# Table of volume per atom and density for crystals of space group Cmmm

Listed here are 9 crystals of space group Cmmm together with their volume per atom and density, as calculated in GPAW at the PBEsol+D3(BJ) level. The mean atomic mass column is derived from the formula, not from the calculations.

```json
[
  {"crystal": "Ge", "volume per atom (Å³)": 17.7, "mean atomic mass (u)": 72.63, "density (g/cm³)": 6.82},
  {"crystal": "TiNb", "volume per atom (Å³)": 16.1, "mean atomic mass (u)": 70.39, "density (g/cm³)": 7.25},
  {"crystal": "TaW", "volume per atom (Å³)": 16.1, "mean atomic mass (u)": 182.39, "density (g/cm³)": 18.85},
  {"crystal": "NbW", "volume per atom (Å³)": 15.9, "mean atomic mass (u)": 138.37, "density (g/cm³)": 14.45},
  {"crystal": "WMo", "volume per atom (Å³)": 15.1, "mean atomic mass (u)": 139.90, "density (g/cm³)": 15.36},
  {"crystal": "TiW", "volume per atom (Å³)": 15.1, "mean atomic mass (u)": 115.85, "density (g/cm³)": 12.77},
  {"crystal": "NbRu", "volume per atom (Å³)": 14.9, "mean atomic mass (u)": 96.99, "density (g/cm³)": 10.83},
  {"crystal": "TiSi", "volume per atom (Å³)": 13.5, "mean atomic mass (u)": 37.98, "density (g/cm³)": 4.67},
  {"crystal": "CuPd", "volume per atom (Å³)": 12.8, "mean atomic mass (u)": 84.98, "density (g/cm³)": 10.99}
]
```

As a rule, though not always, a higher density comes with a higher mean atomic mass. TiNb and Ge run against this trend. The density of TiNb is higher (7.25 g/cm³ versus 6.82 g/cm³), while its mean atomic mass is lower (70.39 u versus 72.63 u). The lower density of Ge compared with TiNb, despite its heavier atoms, comes from its larger volume per atom, 17.7 Å³ against 16.1 Å³. As density is mean atomic mass over volume per atom, this accounts for the difference. The density is highest for TaW, at 18.85 g/cm³, and lowest for TiSi, at 4.67 g/cm³. Splitting the table, the 4 crystals that contain tungsten give a mean density of 15.36 g/cm³, while the others give 8.11 g/cm³.